### Young's modulus, volume per atom and formation energy for crystals that contain tantalum

For 17 crystals that contain tantalum, the table reports Young's modulus, volume per atom and formation energy. All entries come from SevenNet-0 calculations run in SevenNet 0.13.0.

| crystal | structure | Young's modulus (GPa) | volume per atom (Å³) | formation energy (eV/atom) |
|---|---|---|---|---|
| ScTaO4 | Cmmm | 211.14 | 12.245 | -3.201 |
| Sc2TaNbO8 | Pmmm | 204.29 | 12.291 | -3.101 |
| LuTa2AlO8 | Immm | 224.05 | 11.798 | -3.076 |
| ZrTi2TaO8 | Cmm2 | 210.49 | 11.762 | -3.058 |
| MgTa2O6 | P-42_1m | 204.52 | 11.911 | -2.878 |
| SrCaTa2O6 | Amm2 | 137.65 | 12.632 | -2.766 |
| BaTaSbO6 | P312 | 91.82 | 16.285 | -2.482 |
| Li2TaBiO6 | R3 | 149.73 | 11.468 | -1.970 |
| Ta3V2N5 | P-6m2 | 206.39 | 10.200 | -0.961 |
| Hf3TaW2N6 | P-6 | 161.11 | 11.682 | -0.926 |
| TaAlRu2 | P4/mmm | 160.48 | 14.682 | -0.638 |
| TaMnAlCo | F-43m | 150.41 | 13.345 | -0.432 |
| Ta5CrSi3C3 | Cm | 171.61 | 13.634 | -0.407 |
| Ta2NbAl9 | C2/m | 74.13 | 16.019 | -0.353 |
| TaWCN | P-6m2 | 266.36 | 11.004 | -0.340 |
| TaNbC2 | Imm2 | 288.40 | 11.745 | -0.213 |
| TaNbV4 | F-43m | 131.80 | 15.140 | -0.090 |

Among all entries, TaNbC2 shows the highest Young's modulus (288.40 GPa) and Ta2NbAl9 the lowest (74.13 GPa). Crystals with a larger volume per atom mostly have a lower Young's modulus, though there are exceptions.

Consider ScTaO4 and Li2TaBiO6. Although the volume per atom of ScTaO4 is larger (12.245 Å³ against 11.468 Å³), its Young's modulus is higher: 211.14 GPa against 149.73 GPa. Crystals that contain carbon, 3 in all, reach a mean Young's modulus of 242.12 GPa. The remaining ones come to 165.57 GPa.